### Computed surface energy and density of states near the Fermi level of selected films that contain tungsten

The table lists the surface energy and density of states near the Fermi level of 9 films that contain tungsten. All values were calculated with PBEsol in GPAW.

| crystal | crystal structure | film | surface energy (J/m²) | DOS within 0.2 eV of the Fermi level (states/eV per atom) |
|---|---|---|---|---|
| TiW4(100) | C2/m | 19.2 Å | 3.72 | 0.74 |
| WC(001) | Cmcm | 7.4 Å | 3.72 | 0.57 |
| WMo2(10-10) | CdI2 type | 15.4 Å | 3.34 | 0.64 |
| WMo3(110) | P4/mmm | 6.7 Å | 3.32 | 0.99 |
| TaW2Mo(010) | Cmm2 | 9.0 Å | 3.23 | 0.70 |
| NbW(010) | Cmmm | 9.0 Å | 2.93 | 0.84 |
| WP2(100) | Cmc2_1 | 9.5 Å | 2.65 | 0.60 |
| WSiGe(100) | P4/nmm | 8.1 Å | 2.53 | 0.56 |
| Co2W2SeC(100) | Pmn2_1 | 7.6 Å | 1.56 | 0.85 |

A crystal's density of states near the Fermi level gives no clear hint of its surface energy in this set. WC(001) and WSiGe(100) have nearly the same density of states near the Fermi level, 0.57 states/eV per atom and 0.56 states/eV per atom. Their surface energies differ clearly, 3.72 J/m² against 2.53 J/m².